We report the bulk modulus and minimum optical phonon frequency of 8 crystals of space group C2/m that contain platinum, calculated at the MACE-MPA-0 level with MACE.

| crystal | bulk modulus (GPa) | min. optical phonon at Γ (cm⁻¹) |
|---|---|---|
| MnPt3O8 | 138.16 | 128.5 |
| Ni4Pt | 216.48 | 113.1 |
| Fe3Ni8Pt | 215.76 | 102.4 |
| Pd2Pt3 | 211.83 | 92.1 |
| Pt2W3Si4 | 253.60 | 76.1 |
| Fe4NiPtIr2 | 192.45 | 73.6 |
| VPt4Mo | 268.15 | 73.6 |
| Zr4ZnPt | 131.28 | 33.9 |

We see no systematic dependence of minimum optical phonon frequency on bulk modulus here.